Crystals that contain sulfur compared by band gaps

The 11 crystals that contain sulfur in this table are compared by band gaps. The calculations used HSE06 and were run in VASP. The structures used here come from an earlier relaxation with r2SCAN. The mean atomic mass is obtained from the formula alone and is not an outcome of the calculations.

```
crystal            mean atomic mass (u)  band gap (eV)
Be2PbS3 (P-3m1)                    53.6           0.00
Cu2TeS (I-42d)                     71.7           0.00
TaNbS8 (P422)                      53.0           0.00
Cu2ZnSnS4 (Aem2)                   54.9           0.00
CdHg2Se2S (Imm2)                  117.3           0.48
TiS2 (Pca2_1)                      37.3           1.06
Ca3GeS (Pnma)                      45.0           1.13
Cd8TeSe4S3 (P3m1)                  89.9           1.66
Lu4Cu4Se7S (Imm2)                  96.2           2.35
Mg3ZnSe2S2 (C2)                    45.0           3.65
GeS2 (I-42d)                       45.6           3.73
```

The table shows no clear relation between mean atomic mass and band gap.

These calculations say nothing about whether each crystal can be made. Some of the crystals exist only on paper.